We computed the defect formation energy and maximum shift of a host atom of 7 boron interstitials with SevenNet-l3i5 in SevenNet. The values are listed below.

| crystal | crystal structure | defect | defect formation energy (eV) | max. shift of a host atom (Å) |
|---|---|---|---|---|
| Al4Ga | C2/m | B interstitial, cell of 36 atoms | 0.67 | 0.148 |
| Ru | hcp | B interstitial, cell of 37 atoms | 0.80 | 0.125 |
| MnB2 | P6/mmm | B interstitial, cell of 25 atoms | 1.14 | 0.458 |
| OsO2 | rutile | B interstitial, cell of 25 atoms | 1.27 | 0.340 |
| W2MoN3 | R32 | B interstitial, cell of 25 atoms | 1.76 | 0.700 |
| Sb | R-3m | B interstitial, cell of 33 atoms | 2.53 | 0.551 |
| EuB6 | Pm-3m | B interstitial, cell of 29 atoms | 3.28 | 0.769 |

The highest defect formation energy in the table belongs to the B interstitial in EuB6, with 3.28 eV, and the lowest defect formation energy to the B interstitial in Al4Ga, with 0.67 eV. Looking down the table, one sees that the defect formation energy mostly follows the maximum shift of a host atom: crystals with a larger maximum shift of a host atom usually have a higher defect formation energy. A comparison of the B interstitial in Al4Ga with the B interstitial in Ru runs against this tendency: the B interstitial in Al4Ga has a larger maximum shift of a host atom (0.148 Å against 0.125 Å), and yet its defect formation energy, 0.67 eV, is lower than the 0.80 eV of the B interstitial in Ru. The defects are neutral, and their energies refer to atoms exchanged with the pure elements.